Calculations with rev-vdW-DF2, carried out in Quantum ESPRESSO, provide the formation energy and mean nearest-neighbour distance of the 12 crystals of three elements listed below.

```json
[
  {"crystal": "GeSn2C (P-6m2)", "formation energy (eV/atom)": 1.1173, "mean nearest-neighbour distance (Å)": 2.500},
  {"crystal": "AlB5As6 (Amm2)", "formation energy (eV/atom)": 0.4701, "mean nearest-neighbour distance (Å)": 1.994},
  {"crystal": "HfSiC2 (P-6m2)", "formation energy (eV/atom)": 0.3719, "mean nearest-neighbour distance (Å)": 2.022},
  {"crystal": "Hg2SeS (Amm2)", "formation energy (eV/atom)": -0.0011, "mean nearest-neighbour distance (Å)": 2.695},
  {"crystal": "PdSeS (Pca2_1)", "formation energy (eV/atom)": -0.3034, "mean nearest-neighbour distance (Å)": 2.302},
  {"crystal": "PdBrCl (R3m)", "formation energy (eV/atom)": -0.3686, "mean nearest-neighbour distance (Å)": 2.572},
  {"crystal": "GePbSe2 (I4_1/amd)", "formation energy (eV/atom)": -0.3711, "mean nearest-neighbour distance (Å)": 2.843},
  {"crystal": "In2TeSe (P-6m2)", "formation energy (eV/atom)": -0.3866, "mean nearest-neighbour distance (Å)": 2.763},
  {"crystal": "WSnS4 (P-6m2)", "formation energy (eV/atom)": -0.4832, "mean nearest-neighbour distance (Å)": 2.515},
  {"crystal": "PdBrCl (P2/c)", "formation energy (eV/atom)": -0.5297, "mean nearest-neighbour distance (Å)": 2.394},
  {"crystal": "Al3InSe4 (Cm)", "formation energy (eV/atom)": -0.6910, "mean nearest-neighbour distance (Å)": 2.475},
  {"crystal": "ReMo3S8 (Pmm2)", "formation energy (eV/atom)": -0.8924, "mean nearest-neighbour distance (Å)": 2.402}
]
```

The values of formation energy do not follow those of mean nearest-neighbour distance in any recognizable pattern here. Despite closely similar values of mean nearest-neighbour distance (2.500 Å for GeSn2C, 2.475 Å for Al3InSe4), the formation energy is 1.1173 eV/atom for GeSn2C and −0.6910 eV/atom for Al3InSe4.